The table covers 10 crystals that contain gallium. Its columns give the static permittivity, minimum direct gap, effective electron mass and mean nearest-neighbour distance, as calculated with PBEsol in Quantum ESPRESSO.

```json
[
  {"crystal": "Sc2Ga3InN6 (P-3m1)", "static relative permittivity": 44.1, "minimum direct gap (eV)": 1.7, "electron mass (mₑ)": 0.35, "mean nearest-neighbour distance (Å)": 2.17},
  {"crystal": "Sr2TaGaO6 (Fm-3m)", "static relative permittivity": 36.2, "minimum direct gap (eV)": 4.0, "electron mass (mₑ)": 1.04, "mean nearest-neighbour distance (Å)": 2.13},
  {"crystal": "YAl2GaN4 (P-42m)", "static relative permittivity": 11.2, "minimum direct gap (eV)": 2.5, "electron mass (mₑ)": 0.23, "mean nearest-neighbour distance (Å)": 1.97},
  {"crystal": "Al2Ga3InN6 (P-4m2)", "static relative permittivity": 10.5, "minimum direct gap (eV)": 1.5, "electron mass (mₑ)": 0.20, "mean nearest-neighbour distance (Å)": 1.94},
  {"crystal": "Al2Ga3InN6 (P31m)", "static relative permittivity": 10.4, "minimum direct gap (eV)": 2.1, "electron mass (mₑ)": 0.20, "mean nearest-neighbour distance (Å)": 1.93},
  {"crystal": "Ga3AlN4 (P-43m)", "static relative permittivity": 9.9, "minimum direct gap (eV)": 2.3, "electron mass (mₑ)": 0.21, "mean nearest-neighbour distance (Å)": 1.92},
  {"crystal": "AlGa3O6 (R3)", "static relative permittivity": 13.9, "minimum direct gap (eV)": 3.5, "electron mass (mₑ)": 0.27, "mean nearest-neighbour distance (Å)": 1.91},
  {"crystal": "AlGaO3 (R3c)", "static relative permittivity": 12.7, "minimum direct gap (eV)": 4.0, "electron mass (mₑ)": 0.33, "mean nearest-neighbour distance (Å)": 1.88},
  {"crystal": "GaBO3 (R-3c)", "static relative permittivity": 10.6, "minimum direct gap (eV)": 4.2, "electron mass (mₑ)": 0.58, "mean nearest-neighbour distance (Å)": 1.50},
  {"crystal": "GaHO2 (Pmn2_1)", "static relative permittivity": 14.9, "minimum direct gap (eV)": 3.5, "electron mass (mₑ)": 0.29, "mean nearest-neighbour distance (Å)": 1.38}
]
```

The lowest static permittivity is found for Ga3AlN4, with 9.9. The highest is found for Sc2Ga3InN6, with 44.1. Most crystals with a higher static permittivity also show a larger effective electron mass. AlGa3O6 and GaBO3 are an exception. AlGa3O6 has the higher static permittivity (13.9 against 10.6). Yet its effective electron mass is smaller, at 0.27 mₑ against 0.58 mₑ.